Below are 12 point defects in crystals that contain nitrogen with their defect formation energy and maximum gap near the Fermi level, each calculated with PBEsol using GPAW.

| crystal | crystal structure | defect | defect formation energy (eV) | max. gap near the Fermi level (eV) |
|---|---|---|---|---|
| MgGeN2 | R3m | Ge-on-Mg antisite, cell of 28 atoms | 1.992 | 0.4 |
| Y2ScInN4 | R3m | Sc-on-Y antisite (site 2 of 2), cell of 32 atoms | -0.149 | 0.8 |
| Sc2InN3 | Immm | N vacancy (site 1 of 2), +2.4% biaxial strain in the (001) plane, cell of 29 atoms | 2.709 | 0.9 |
| SiGe3Sn2N8 | Pm | H interstitial, cell of 29 atoms | 0.884 | 1.1 |
| HfSi4GeN8 | I-4 | H interstitial, cell of 29 atoms | 1.117 | 1.3 |
| Si5CN8 | I-4 | Si vacancy (site 2 of 2), cell of 55 atoms | 10.239 | 1.5 |
| Mg2SiSnN4 | I-4 | Si-on-Mg antisite (site 2 of 2), cell of 40 atoms | 2.314 | 1.7 |
| Al5InN6 | R3 | Al vacancy (site 2 of 3), cell of 23 atoms | 9.536 | 1.8 |
| Si3Ge2SnN8 | C2 | Si-on-Ge antisite, cell of 28 atoms | -2.246 | 2.4 |
| SiGe5N8 | Pm | Si-on-Ge antisite (site 1 of 5), cell of 28 atoms | -2.476 | 2.6 |
| BN | Cmc2_1 | B-on-N antisite, −3% biaxial strain in the (10-10) plane, cell of 32 atoms | 10.828 | 2.8 |
| Si5GeN8 | I-4 | Ge-on-Si antisite (site 2 of 2), cell of 28 atoms | 2.254 | 3.4 |

In this table there is no clear relation between the maximum gap near the Fermi level and the defect formation energy. The 6 crystals that contain germanium have a mean defect formation energy of 0.254 eV, and the others one of 5.913 eV. Of all the crystals listed, the B-on-N antisite in BN has the highest defect formation energy (10.828 eV) and the Si-on-Ge antisite in SiGe5N8 the lowest (-2.476 eV). For the defect energies, the defects are neutral and atoms are exchanged with the pure elements.